Below are the mean nearest-neighbour distance and density of 8 elemental crystals. All values come from SevenNet-l3i5 calculations run in SevenNet.

| crystal | mean nearest-neighbour distance (Å) | density (g/cm³) |
|---|---|---|
| Co (Fd-3m) | 2.43 | 8.5 |
| Ge (diamond) | 2.49 | 5.1 |
| Ti (P6/mmm) | 2.70 | 4.7 |
| C (diamond) | 1.55 | 3.5 |
| Al (I4_1/amd) | 2.73 | 2.3 |
| Ca (bcc) | 3.79 | 1.6 |
| K (hcp) | 4.73 | 0.9 |
| K (fcc) | 4.73 | 0.9 |

As a rule of thumb for this table, the higher the density, the smaller the mean nearest-neighbour distance, although the trend is not strict. One exception is Ge compared with C: Ge has the higher density of the two (5.1 g/cm³ against 3.5 g/cm³), yet its mean nearest-neighbour distance is larger (2.49 Å against 1.55 Å).